Calculations with LAK in VASP 6.6.1 were carried out for 11 crystals of space group P-6m2 that contain oxygen, and the resulting mean nearest-neighbour distance and band gap are tabulated below.

| crystal | mean nearest-neighbour distance (Å) | band gap (eV) |
|---|---|---|
| SiGeO4 | 1.635 | 4.742 |
| LuSc2AlO6 | 2.023 | 4.217 |
| SrHf2PbO6 | 2.240 | 3.168 |
| SrSn2PbO6 | 2.239 | 3.120 |
| KBaGeO3F | 2.109 | 3.072 |
| KSrGeO3F | 2.045 | 3.005 |
| SrTi2PbO6 | 2.141 | 2.184 |
| KCdGeO3F | 1.973 | 1.444 |
| SrPt2PbO6 | 2.189 | 1.362 |
| In2CdGeO6 | 2.003 | 0.000 |
| SrIr2PbO6 | 2.197 | 0.000 |

Sorting by the band gap does not bring the mean nearest-neighbour distance into any recognisable order.